**Calculated maximum gap near the Fermi level, outward shift of the neighbours and defect formation energy for point defects in crystals that contain zirconium**

I used CP2K with PBE to calculate the maximum gap near the Fermi level, outward shift of the neighbours and defect formation energy of the 8 point defects in crystals that contain zirconium in this table.

| crystal | crystal structure | defect | max. gap near the Fermi level (eV) | mean outward shift of neighbours (Å) | defect formation energy (eV) |
|---|---|---|---|---|---|
| ZrSO | P4/nmm | Zr vacancy, cell of 23 atoms | 1.53 | 0.168 | 10.3 |
| Ba2ZrHfO6 | Fm-3m | Hf vacancy, cell of 39 atoms | 3.61 | 0.121 | 16.8 |
| BaZr2PbO6 | Pmm2 | O vacancy (6-fold site), cell of 29 atoms | 2.65 | 0.051 | 6.3 |
| ZrHfSe4 | I-4m2 | Hf vacancy, cell of 29 atoms | 0.23 | 0.047 | 5.5 |
| ZrHf3O8 | P2/m | Zr-on-Hf antisite (site 1 of 2), cell of 24 atoms | 3.69 | 0.023 | 0.6 |
| ZrHfO4 | Pc | Zr-on-Hf antisite, cell of 24 atoms | 3.88 | 0.022 | 0.6 |
| ZrTi2Pb3O9 | Pmm2 | O vacancy (site 5 of 6), cell of 29 atoms | 1.14 | 0.008 | 5.2 |
| Zr2HfTiO8 | I-4 | Hf-on-Zr antisite (4-fold site), cell of 24 atoms | 3.32 | -0.026 | -0.5 |

The outward shift of the neighbours ranges from -0.026 Å for the Hf-on-Zr antisite in Zr2HfTiO8 to 0.168 Å for the Zr vacancy in ZrSO. Sorting by outward shift of the neighbours roughly sorts by defect formation energy too, since larger outward shifts of the neighbours tend to come with higher defect formation energies. An exception is the Zr-on-Hf antisite in ZrHf3O8: its outward shift of the neighbours is larger than that of the O vacancy in ZrTi2Pb3O9 (0.023 Å against 0.008 Å), yet its defect formation energy is lower (0.6 eV against 5.2 eV).

All defects here are neutral. Energies refer to atoms exchanged with the pure elements.